For 14 crystals that contain phosphorus, the effective electron mass, minimum direct gap and volume per atom were calculated with r2SCAN in VASP. The values are given below.

\begin{tabular}{lrrrr}
\hline
crystal & structure & electron mass (mₑ) & minimum direct gap (eV) & volume per atom (Å³) \\
\hline
In2AsP & Cm & 0.038 & 0.513 & 27.08 \\
In4AsP3 & Amm2 & 0.056 & 0.737 & 26.40 \\
ZnIn4P4S & R3m & 0.098 & 0.989 & 24.68 \\
Ga2In3P5 & I-4m2 & 0.100 & 1.330 & 23.44 \\
KIn3P2Te2 & P-4m2 & 0.134 & 0.760 & 33.64 \\
GaIn4BP6 & Cm & 0.177 & 0.726 & 22.12 \\
Al4SbAsP2 & I-42m & 0.278 & 1.403 & 23.09 \\
NbRuP & half-Heusler & 0.284 & 1.845 & 16.43 \\
BP & zinc blende & 0.302 & 3.647 & 11.64 \\
Sn3P4 & P-43m & 0.334 & 1.174 & 25.25 \\
Mg3AsP & Pmm2 & 0.368 & 1.743 & 22.76 \\
B4PN3 & Pm & 0.427 & 1.922 & 7.33 \\
GaPO4 & Pnma & 0.434 & 4.702 & 10.55 \\
Li3PO4 & Pnma & 0.645 & 6.790 & 9.70 \\
\hline
\end{tabular}

Of all entries, the volume per atom is largest for KIn3P2Te2, at 33.64 Å³, and smallest for B4PN3, at 7.33 Å³. The volume per atom and the minimum direct gap tend to move in opposite directions. An exception is Sn3P4: its volume per atom is larger than that of GaIn4BP6 (25.25 Å³ against 22.12 Å³), yet its minimum direct gap is larger (1.174 eV against 0.726 eV). The tendency is also not followed by GaPO4 when compared with B4PN3. Although a larger volume per atom is recorded for GaPO4 (10.55 Å³, against 7.33 Å³ for B4PN3), its minimum direct gap of 4.702 eV is larger than that of B4PN3, which is 1.922 eV. Averaged over the 6 crystals that contain indium, the volume per atom is 26.23 Å³. Over the remaining crystals it is 15.84 Å³.